**Computed mean nearest-neighbour distance and density for crystals of space group I4/mmm**

What follows is a set of 11 crystals of space group I4/mmm, with the mean nearest-neighbour distance and density of each worked out by calculation with MACE-MPA-0 in MACE 0.3.16.

```
crystal       mean nearest-neighbour distance (Å)  density (g/cm³)
Li2La2Si3O10                                1.856            4.899
Ba3Y2O6                                     2.323            5.339
Co2Ni3Si10                                  2.328            4.818
CaNi2Si2                                    2.471            4.579
ThRu2Ge2                                    2.625           10.437
Ta2Cu3                                      2.658           12.691
SrCu2Ge2                                    2.665            6.257
CuPt2                                       2.676           17.363
TaW2Mo2                                     2.747           15.090
PdPt3                                       2.800           18.470
MgReBiSb                                    2.928            9.873
```

For density, PdPt3 sits at the upper end of the table with 18.470 g/cm³ and CaNi2Si2 at the lower end with 4.579 g/cm³. On the whole, crystals with a larger mean nearest-neighbour distance also have a higher density, though the rule is not strict. The comparison of MgReBiSb with CuPt2 goes against the trend. With 2.928 Å to 2.676 Å, MgReBiSb has the larger mean nearest-neighbour distance, but with 9.873 g/cm³ to 17.363 g/cm³, its density is the lower of the two.